# Table of volume per atom, band gap and c/a ratio for crystals that contain silicon

The volume per atom, band gap and c/a ratio given here for 8 crystals that contain silicon are calculated values (r2SCAN, the unnamed code).

<table>
<tr><th>crystal</th><th>volume per atom (Å³)</th><th>band gap (eV)</th><th>c/a</th></tr>
<tr><td>MoSi2 (I4/mmm)</td><td>13.4</td><td>0.00</td><td>2.442</td></tr>
<tr><td>ZnSiP2 (chalcopyrite)</td><td>18.9</td><td>1.55</td><td>1.946</td></tr>
<tr><td>NbSi2 (P6_222)</td><td>14.6</td><td>0.00</td><td>1.374</td></tr>
<tr><td>TaSi2 (P6_222)</td><td>14.4</td><td>0.00</td><td>1.374</td></tr>
<tr><td>Ni2Si (P6_3/mmc)</td><td>10.7</td><td>0.00</td><td>1.273</td></tr>
<tr><td>CaAlSiH (P3m1)</td><td>17.4</td><td>0.64</td><td>1.147</td></tr>
<tr><td>SiO2 (P6_222)</td><td>13.6</td><td>6.30</td><td>1.095</td></tr>
<tr><td>SiO2 (rutile)</td><td>7.8</td><td>6.53</td><td>0.638</td></tr>
</table>

The band gap tends to decrease as the c/a ratio increases: crystals whose c/a ratio is larger mostly have a smaller band gap. ZnSiP2 and Ni2Si do not follow this trend. ZnSiP2 has the larger c/a ratio (1.946 against 1.273), but its band gap is larger (1.55 eV against 0.00 eV).